**Results for crystals that contain manganese: degree of spin polarisation near the Fermi level and maximum atomic spin moment**

For 9 crystals that contain manganese, the table gives the degree of spin polarisation near the Fermi level and maximum atomic spin moment. These are calculated values, obtained with r2SCAN in the unnamed code. The structures used here come from an earlier relaxation with PBE. The mean atomic mass is included for reference and follows from the formula, not from any calculation.

```
crystal             degree of spin polarisation (%)  max. spin moment of an atom (μB)  mean atomic mass (u)
Mn3Co3SbAsP (P-6)                                16                             3.436                    63
Mn3Ni3AsP2 (P-62m)                                6                             3.449                    53
Mn6InAuC2 (P4/mmm)                               12                             3.042                    67
Mn2AlGa (Pmmm)                                   39                             2.812                    52
Mn3NiTe4 (C2/m)                                  68                             4.184                    92
Mn6GaAuC2 (P4/mmm)                               23                             3.013                    62
Mn5Al2Ga3 (C2/m)                                 35                             2.910                    54
Mn3Pd3AsP2 (P-62m)                               52                             4.017                    69
Mn3CoTe4 (C2/m)                                  40                             4.162                    92
```

The maximum atomic spin moment and the mean atomic mass tend to move in the same direction here, so crystals with a larger maximum atomic spin moment generally have a higher mean atomic mass. The trend does not hold for Mn3Ni3AsP2 and Mn6InAuC2. With 3.449 μB against 3.042 μB, Mn3Ni3AsP2 has the larger maximum atomic spin moment, and still its mean atomic mass, at 53 u, is lower than that of Mn6InAuC2, at 67 u. Of all the crystals listed, Mn3NiTe4 has the largest maximum atomic spin moment (4.184 μB) and Mn2AlGa the smallest (2.812 μB). The 3 crystals that contain gallium have a mean maximum atomic spin moment of 2.912 μB, and the others one of 3.715 μB.